This table gives calculated values of the band gap, density and volume per atom for 7 crystals that contain tellurium, with every calculation done in the unnamed plane-wave code at the PBE0 level.

| crystal | structure | band gap (eV) | density (g/cm³) | volume per atom (Å³) |
|---|---|---|---|---|
| NbTe | WC type | 0.00 | 8.69 | 21.06 |
| CdTe | zinc blende | 2.16 | 5.65 | 35.28 |
| Cd2TeSe | P-4m2 | 1.92 | 5.59 | 32.02 |
| GaGeTe | R-3m | 1.52 | 5.20 | 28.73 |
| SrTe | rock salt | 3.15 | 4.74 | 37.69 |
| MgTe | zinc blende | 3.91 | 3.74 | 33.76 |
| MgTe | wurtzite | 3.95 | 3.73 | 33.84 |

Of all the crystals in the table, MgTe (wurtzite) has the largest band gap at 3.95 eV, while NbTe has the smallest band gap at 0.00 eV. Crystals with a higher density tend to have a smaller band gap, although this is a general tendency and not a strict rule. When CdTe and GaGeTe are compared, the tendency is reversed: CdTe has the higher density, 5.65 g/cm³ against 5.20 g/cm³, yet its band gap is larger, 2.16 eV against 1.52 eV.